## Calculated minimum direct gaps of crystals that contain scandium

We calculate the minimum direct gaps of 12 crystals that contain scandium. We use PBE and run the calculations in SIESTA. The table below shows the results. Mean atomic mass is a property of the formula. It is not an output of the calculations.

\begin{tabular}{lrrr}
\hline
crystal & structure & mean atomic mass (u) & minimum direct gap (eV) \\
\hline
Sc2Hf2InN5 & R-3m & 63 & 0.93 \\
Ba2ScNbO6 & Amm2 & 51 & 1.64 \\
YSc2In2N5 & C2/m & 48 & 1.50 \\
ScInN2 & P4/nmm & 47 & 0.62 \\
YScO3 & R-3c & 36 & 3.41 \\
ScGaN2 & Pmc2\_1 & 36 & 2.58 \\
Sc7InN8 & P2/m & 34 & 0.38 \\
LaScAl2O6 & R32 & 33 & 3.74 \\
YSc6AlN8 & C2/m & 31 & 0.16 \\
Sc3Al2N5 & R-3m & 26 & 1.30 \\
ScAlO3 & R3c & 24 & 4.77 \\
ScBN2 & Cm & 21 & 1.07 \\
\hline
\end{tabular}

YSc6AlN8 shows the smallest minimum direct gap, 0.16 eV. ScAlO3 shows the largest, 4.77 eV. In this table the minimum direct gap and the mean atomic mass show no clear relation. The mean minimum direct gap is 3.39 eV for the 4 crystals that contain oxygen and 1.07 eV for all others.